A table of formation energy, band gap on the k-point mesh and net spin moment per atom for crystals of three elements

Below you will find 10 crystals of three elements, together with their formation energy, band gap on the k-point mesh and net spin moment per atom. These numbers were calculated using VASP and PBE+U. A gap below 0.1 eV counts as zero. The mean atomic mass in the table is not a result of the calculations. It follows directly from the chemical formula.

```
crystal             mean atomic mass (u)  formation energy (eV/atom)  gap on the k-point mesh (eV)  net moment per atom (μB)
EuAuSn2 (Cmcm)                     146.6                      -0.554                          0.00                     0.000
Co7BiO12 (Im-3)                     40.7                      -1.278                          0.70                     0.100
CaCo11O16 (P-4m2)                   33.7                      -1.506                          1.83                     0.107
V2BiO6 (P4_2/mnm)                   45.2                      -2.108                          0.00                     0.114
V4CdO8 (C2/m)                       34.2                      -2.271                          0.91                     0.154
EuPt6B4 (P-3m1)                    124.2                      -0.425                          0.00                     0.629
Gd2Fe12P7 (P-6)                     57.2                      -0.702                          0.00                     0.696
Rb3Cr5O9 (P31m)                     38.8                      -1.722                          1.15                     0.882
Mn2FeF10 (Pc)                       27.4                      -2.574                          1.38                     0.923
Gd2In10Ni (I4/mmm)                 117.0                      -0.116                          0.00                     1.138
```

Among the crystals in the table, 5 contain oxygen. Their mean band gap on the k-point mesh is 0.92 eV, whereas the mean for the others is 0.28 eV. Broadly speaking, where the band gap on the k-point mesh is larger, the mean atomic mass is lower. Compare CaCo11O16 with Mn2FeF10. Although CaCo11O16 has the larger band gap on the k-point mesh of the two (1.83 eV and 1.38 eV), its mean atomic mass of 33.7 u is higher than the 27.4 u of Mn2FeF10.